For 11 crystals that contain chlorine, VASP calculations at the PBEsol level give the maximum zone-centre phonon frequency without LO shift, static permittivity, volume per atom and electronic permittivity shown below.

| crystal | structure | max. phonon at Γ, no LO shift (cm⁻¹) | static relative permittivity | volume per atom (Å³) | electronic relative permittivity |
|---|---|---|---|---|---|
| KClO3 | Pnma | 958.67 | 5 | 17.26 | 2.310 |
| KCl | rock salt | 139.15 | 5 | 30.48 | 2.385 |
| NaClO3 | P2_13 | 943.17 | 5 | 14.08 | 2.428 |
| CsRbPtCl6 | F-43m | 335.66 | 6 | 28.19 | 3.290 |
| Rb2TiCl6 | Fm-3m | 329.41 | 8 | 26.83 | 3.439 |
| Cs2NaInCl6 | Fm-3m | 285.67 | 9 | 28.90 | 2.972 |
| BaCl2 | Pnma | 204.52 | 10 | 28.21 | 3.393 |
| SrICl | half-Heusler | 120.97 | 11 | 34.79 | 3.493 |
| Li4BrCl3 | C2/m | 393.57 | 13 | 17.12 | 3.206 |
| Li3ClO | Pm-3m | 566.89 | 15 | 11.34 | 3.243 |
| YClO | P4/nmm | 520.68 | 17 | 16.35 | 4.429 |

By and large, the crystals with the larger volume per atom are those with the lower maximum zone-centre phonon frequency without LO shift. KClO3 and Li3ClO break the pattern. The volume per atom of KClO3 is larger (17.26 Å³ against 11.34 Å³), but its maximum zone-centre phonon frequency without LO shift is higher (958.67 cm⁻¹ against 566.89 cm⁻¹). The largest volume per atom belongs to SrICl (34.79 Å³), the smallest to Li3ClO (11.34 Å³). Averaged over the 4 crystals that contain oxygen, the volume per atom is 14.76 Å³. Over the remaining crystals it is 27.79 Å³. With almost equal volumes per atom, 17.26 Å³ and 17.12 Å³, KClO3 and Li4BrCl3 still differ clearly in maximum zone-centre phonon frequency without LO shift: 958.67 cm⁻¹ against 393.57 cm⁻¹.